I calculated the change in volume per atom and distance to the site's neighbours of 12 point defects in crystals that contain oxygen with SevenNet-0+D3(BJ), using SevenNet, and the values are collected below.

```
crystal,crystal structure,defect,change in volume (%),mean distance to neighbours (Å)
CrO3,Ama2,16.7% N,-1.332,1.55
HfSiO4,F-43m,"Al-doped, cell of 24 atoms",3.489,1.76
MgZn5O6,P3m1,"Cu-doped, cell of 36 atoms",-0.218,2.00
KBe2BO3F2,R32,"S-doped, cell of 36 atoms",7.167,2.05
LiAlO2,R-3m,"14.3% Cd, +1% biaxial strain in the (0001) plane",1.630,2.17
HfO2,P2_1/c,25% Zr,1.162,2.17
BaTiO3,Amm2,5.56% Cl,5.157,2.35
Ba2LaRuO6,R-3,"Cl-doped, cell of 30 atoms",3.114,2.40
LiTaO3,R3c,"Hg-doped, cell of 70 atoms",2.037,2.45
La2O3,P-3m1,"Sc-doped, cell of 45 atoms",-0.866,2.53
Ba2H3NO6,P-62m,"Y-doped, cell of 24 atoms",-9.638,2.61
BaSrNiWO6,F-43m,"Cs-doped, cell of 40 atoms",0.716,2.92
```

The change in volume per atom and the distance to the site's neighbours do not appear to be related in any clear way here.